### Crystals that contain tellurium: density and mean nearest-neighbour distance

Using rev-vdW-DF2 as implemented in VASP 6.6.1, the density and mean nearest-neighbour distance of 14 crystals that contain tellurium were calculated. The results are shown below.

| crystal | density (g/cm³) | mean nearest-neighbour distance (Å) |
|---|---|---|
| GeSnSb4Te4S4 (Cm) | 5.505 | 2.71 |
| Ge2P2Te5 (P-3m1) | 5.934 | 2.87 |
| Te3CO (Cm) | 6.136 | 2.25 |
| BeSnTeC (R3m) | 6.137 | 2.11 |
| Ge2Sb2Te5 (R3m) | 6.163 | 2.95 |
| SnTe2 (R-3m) | 6.574 | 3.03 |
| TiMoTe4 (P-6m2) | 6.937 | 2.76 |
| VSnBiTe4 (R3m) | 6.995 | 2.95 |
| Lu2MnGeTe5 (P3m1) | 7.014 | 2.93 |
| ZnSnPbTe3 (P3m1) | 7.084 | 3.01 |
| Hf2TiTe2Se4 (P3m1) | 7.160 | 2.71 |
| ZrTaTe4 (P-3m1) | 7.719 | 2.85 |
| TiWMo2Te8 (Pmm2) | 7.815 | 2.74 |
| WMoTeSe2S (P3m1) | 7.886 | 2.54 |

For the crystals listed, the density and the mean nearest-neighbour distance appear to be unrelated in any clear way. At 7.886 g/cm³, the density of WMoTeSe2S is the highest listed here. The lowest value, 5.505 g/cm³, is that of GeSnSb4Te4S4. With densities of 6.136 g/cm³ and 6.163 g/cm³, Te3CO and Ge2Sb2Te5 are almost alike in this respect, yet their mean nearest-neighbour distances of 2.25 Å and 2.95 Å are clearly apart. The 3 crystals that contain molybdenum have a mean density of 7.546 g/cm³, and the others one of 6.584 g/cm³.